Calculated values only: effective electron mass, linear thermal expansion coefficient at 300 K, entropy at 298 K and Poisson's ratio of 8 crystals that contain calcium, obtained with VASP at the PBEsol level.

| crystal | electron mass (mₑ) | linear thermal expansion at 300 K (×10⁻⁶/K) | entropy at 298 K (J/(K·mol of atoms)) | Poisson's ratio |
|---|---|---|---|---|
| Ca2TeS (P4/mmm) | 0.32 | 21.13 | 36.9 | 0.23 |
| CaMoS4 (I4_1/a) | 0.85 | 13.36 | 33.9 | 0.37 |
| CsCaF3 (cubic perovskite) | 0.44 | 16.56 | 33.9 | 0.27 |
| CaPb3F8 (Pm-3m) | 2.34 | 22.99 | 33.2 | 0.34 |
| Ca3MgS4 (Pm-3m) | 0.25 | 19.81 | 29.0 | 0.23 |
| CaMgS2 (P4/mmm) | 0.33 | 18.19 | 28.6 | 0.23 |
| CaF2 (fluorite) | 0.55 | 18.50 | 23.1 | 0.29 |
| CaMg2N2 (P-3m1) | 0.22 | 11.66 | 17.6 | 0.21 |

In general, Poisson's ratio and effective electron mass go up together here, with a few departures. Not every pair fits. CaMoS4 has 0.37 for the Poisson's ratio and CaPb3F8 has 0.34, but the effective electron mass of CaMoS4 (0.85 mₑ) is smaller than that of CaPb3F8 (2.34 mₑ). Averaged over the 3 crystals that contain fluorine, the effective electron mass is 1.11 mₑ, against 0.39 mₑ for the rest. Between CaMg2N2 (0.22 mₑ) and CaPb3F8 (2.34 mₑ) lies the whole spread of effective electron mass in this table.